## Films with (11-20) faces that contain selenium: calculated ionisation energy, electron affinity and minimum direct gap

Calculations with AM05 in SIESTA supply the ionisation energy, electron affinity and minimum direct gap of 7 films with (11-20) faces that contain selenium, and the table collects the results. The structures used here were not relaxed with the same method but had been relaxed beforehand with PBEsol.

```
crystal	crystal structure	film	ionisation energy (eV)	electron affinity (eV)	minimum direct gap (eV)
ZnCdSe2(11-20)	R3m	6.2 Å	5.683	3.72	2.0
Zn5Te2Se2S(11-20)	R3m	8.1 Å	5.369	3.17	2.2
Cd2Hg2Te3Se(11-20)	P3m1	6.8 Å	5.368	3.72	1.6
YInTeSe(11-20)	R3m	4.2 Å	4.787	3.02	1.8
Ge3TeSeS(11-20)	P3m1	9.9 Å	4.653	4.03	0.8
Ge2SnSe3(11-20)	P3m1	6.0 Å	4.543	4.02	0.8
GeSn4Te4Se(11-20)	R3m	6.5 Å	4.418	4.04	0.5
```

If we order the crystals by ionisation energy, we see that those with a higher ionisation energy mostly also have a larger minimum direct gap, though not in every case. Compare ZnCdSe2(11-20) with Zn5Te2Se2S(11-20): ZnCdSe2(11-20) has the higher ionisation energy, 5.683 eV against 5.369 eV, while its minimum direct gap of 2.0 eV is smaller than the 2.2 eV of Zn5Te2Se2S(11-20). Grouping the table in two, the 3 crystals that contain germanium reach a mean minimum direct gap of 0.7 eV, and the other crystals one of 1.9 eV. The minimum direct gap ranges from 0.5 eV for GeSn4Te4Se(11-20) up to 2.2 eV for Zn5Te2Se2S(11-20), so these two crystals mark the smallest and the largest minimum direct gap in the table.